Computed values of elastic constant C44, elastic constant C11 and Young's modulus in crystals of space group I-4 that contain sulfur

UPET 0.3.1 was used with PET-OMAD-S to calculate elastic constant C44, elastic constant C11 and Young's modulus. The calculations cover 13 crystals of space group I-4 that contain sulfur. The table below gives the results.

```
crystal,C44 (GPa),C11 (GPa),Young's modulus (GPa)
GaAg2BS4,21,111.9,61
ZrSnS4,10,17.8,16
Zn4TeSe2S,38,84.0,72
AlPS4,26,44.0,39
SiSnS4,20,35.2,30
HfSnS4,11,19.7,18
TiSnS4,13,21.5,21
SnPbS4,14,20.9,21
GaCu2BS4,62,138.1,119
Al2HgS4,31,59.2,57
AlGaHgS4,32,60.6,59
ZnIn2S4,26,47.0,47
CuAg2PS4,23,95.1,52
```

- Crystals with a higher elastic constant C11 mostly have a higher Young's modulus as well.
- CuAg2PS4 and AlGaHgS4 are an example of an exception. Although the elastic constant C11 of CuAg2PS4 is higher, at 95.1 GPa against 60.6 GPa, its Young's modulus is lower, at 52 GPa against 59 GPa.
- The 3 crystals that contain gallium have a mean elastic constant C11 of 103.5 GPa. The other crystals have a mean elastic constant C11 of 44.4 GPa.
- Along the series TiSnS4 21.5 GPa, ZrSnS4 17.8 GPa, HfSnS4 19.7 GPa, one element is replaced by a heavier member of its group. The elastic constant C11 changes direction within the series.
- The elastic constant C11 ranges from 17.8 GPa for ZrSnS4 to 138.1 GPa for GaCu2BS4.